We calculate the lattice parameter b and effective electron mass of 10 crystals of space group P2/m that contain sulfur with PBE+D3(BJ), using VASP 6.6.1, and collect the results in the table below.

```
crystal    b (Å)  electron mass (mₑ)
Bi4Se3S3    4.08                0.15
Sb2TeSeS    4.06                0.12
GeSnS4      3.54                0.51
HfSeS       3.66                0.39
ZrHfSe2S2   3.68                0.40
SiSnS4      3.45                0.30
BiSbTeSeS   4.13                0.14
ZrSn3S8     3.65                0.55
GeSn3S8     3.61                0.51
BiSbTeS2    4.08                0.21
```

Crystals with a larger effective electron mass mostly have a smaller lattice parameter b. A case that does not fit is the comparison of ZrSn3S8 (effective electron mass 0.55 mₑ, lattice parameter b 3.65 Å) with SiSnS4 (effective electron mass 0.30 mₑ, lattice parameter b 3.45 Å), where the larger effective electron mass is accompanied by a larger lattice parameter b. BiSbTeSeS gives the largest lattice parameter b, 4.13 Å. At the other end, SiSnS4 gives 3.45 Å.